This table contains 12 crystals that contain zirconium with their mean nearest-neighbour distance, density of states near the Fermi level and formation energy, calculated with r2SCAN in VASP.

```
crystal,structure,mean nearest-neighbour distance (Å),DOS within 0.2 eV of the Fermi level (states/eV per atom),formation energy (eV/atom)
K2ZrMoO6,P4/mmm,2.1358,0.104,-2.602
Zr3CoPd2Ge3,Amm2,2.5607,0.667,-0.813
ZrWSi,P-62m,2.6352,0.947,-0.552
MgZrInC,P-6m2,2.4947,0.295,-0.404
Zr3NbSi4,Pmmm,2.6787,0.412,-0.501
ZrHfN2,R3m,2.1117,0.318,-1.692
ZrTi4N5,Immm,2.1254,0.416,-1.938
Zr2CN,C2/m,2.3087,0.243,-1.587
BaSrZrNbO6,Pmmm,2.2103,0.257,-3.366
ZrNi2PtSi4,Pm,2.3629,0.372,-0.523
ZrTiSiGe,Pmm2,2.6839,0.435,-0.518
ZrTaNbSi6,P2,2.5922,0.210,-0.494
```

A larger mean nearest-neighbour distance mostly goes with a higher formation energy. One exception: mean nearest-neighbour distance is 2.6352 Å for ZrWSi and 2.4947 Å for MgZrInC, while formation energy is -0.552 eV/atom for ZrWSi and -0.404 eV/atom for MgZrInC, so the formation energy of ZrWSi is lower despite its larger mean nearest-neighbour distance. Of all entries, ZrTiSiGe has the largest mean nearest-neighbour distance, at 2.6839 Å, and ZrHfN2 the smallest, at 2.1117 Å.